The following table collects calculated change in volume per atom and distance to the site's neighbours for 8 boron-doped crystals. We obtain them with r2SCAN+rVV10 in VASP 6.6.1.

```
crystal    crystal structure                                                               defect  change in volume (%)  mean distance to neighbours (Å)
C                       R-3m                                            B-doped, cell of 64 atoms                  0.82                            1.481
Ge4Se3S                   Pm                                            B-doped, cell of 32 atoms                 -0.68                            2.021
Si2GeC                  P3m1                                            B-doped, cell of 32 atoms                  0.93                            2.054
Si4SnC                  P3m1  B-doped, −1.6% biaxial strain in the (0001) plane, cell of 24 atoms                  0.71                            2.143
Ge2Sb2Te5              P-3m1                                            B-doped, cell of 36 atoms                 -0.16                            2.205
Nb2W3C2N3              P-6m2                                            B-doped, cell of 40 atoms                  0.38                            2.237
Zr2HfCN2               P-3m1                                            B-doped, cell of 24 atoms                  1.02                            2.315
GeSb2Te4                 R3m                                            B-doped, cell of 28 atoms                 -0.94                            2.870
```

In this table, the change in volume per atom and the distance to the site's neighbours show no clear relation. The change in volume per atom ranges from -0.94 % for B-doped GeSb2Te4 to 1.02 % for B-doped Zr2HfCN2. The 5 crystals that contain carbon have a mean change in volume per atom of 0.77 %, the others a mean of -0.59 %.